Listed here are 7 single layers with their mean nearest-neighbour distance, energy above the bulk and band gap. The values were calculated with PBEsol+D3, using GPAW.

| crystal | mean nearest-neighbour distance (Å) | energy above the bulk (J/m²) | band gap (eV) |
|---|---|---|---|
| GaTe | 2.54 | 0.321 | 1.572 |
| Al2SeS | 2.38 | 0.285 | 1.993 |
| SnSe2 | 2.70 | 0.381 | 0.731 |
| SnSeS | 2.62 | 0.355 | 0.894 |
| GaInS2 | 2.43 | 0.314 | 2.139 |
| Ga2TeSe | 2.49 | 0.329 | 1.288 |
| GaTlTeSe | 2.63 | 0.414 | 1.421 |

No crystal in the table exceeds the energy above the bulk of GaTlTeSe, which is 0.414 J/m², and none falls below that of Al2SeS, which is 0.285 J/m². A higher energy above the bulk generally goes with a larger mean nearest-neighbour distance in this table, with some exceptions. One exception is Ga2TeSe: its energy above the bulk of 0.329 J/m² is higher than the 0.321 J/m² of GaTe, but its mean nearest-neighbour distance, 2.49 Å, is smaller than that of GaTe, 2.54 Å. Splitting the table gives a mean energy above the bulk of 0.318 J/m² for the 3 crystals that contain sulfur and of 0.361 J/m² for all others.